### The density and mean nearest-neighbour distance of crystals that contain indium, calculated

For 9 crystals that contain indium, the table shows density and mean nearest-neighbour distance. These are results of LDA calculations run in CP2K. The column of mean atomic mass needs no calculation, only the formula.

| crystal | density (g/cm³) | mean nearest-neighbour distance (Å) | mean atomic mass (u) |
|---|---|---|---|
| InB7N8 (Pmm2) | 3.1 | 1.4946 | 18.91 |
| ScAlGa4In2As8 (Pm) | 5.1 | 2.4647 | 73.74 |
| Ga2In4As3P3 (P1) | 5.2 | 2.4397 | 76.37 |
| AlGaIn2Se6 (P-6m2) | 5.6 | 2.5486 | 80.02 |
| Ga2In2Sb3P (Amm2) | 5.6 | 2.5598 | 95.67 |
| YInAg2Te4 (I-4) | 5.7 | 2.7694 | 116.23 |
| GaIn3Sb2As2 (Cm) | 5.8 | 2.5778 | 100.94 |
| In6As5N (P31m) | 6.0 | 2.4183 | 89.79 |
| In2BiSb (P-4m2) | 6.6 | 2.8248 | 140.09 |

A higher density tends to go with a higher mean atomic mass, though not in every case. In6As5N goes against this. Its density is higher than that of YInAg2Te4 (6.0 g/cm³ against 5.7 g/cm³), yet its mean atomic mass is lower (89.79 u against 116.23 u).

Volume per atom explains it. For YInAg2Te4 it is 33.6 Å³, for In6As5N only 25.0 Å³. Since density is mean atomic mass divided by this volume, YInAg2Te4 ends up less dense even with its heavier atoms. Taking the 3 crystals that contain antimony, the density averages 6.0 g/cm³, against 5.1 g/cm³ for the remainder. The lowest density is that of InB7N8, 3.1 g/cm³. The highest is that of In2BiSb, 6.6 g/cm³. LDA usually gives volumes slightly smaller than measured, and so densities slightly too high.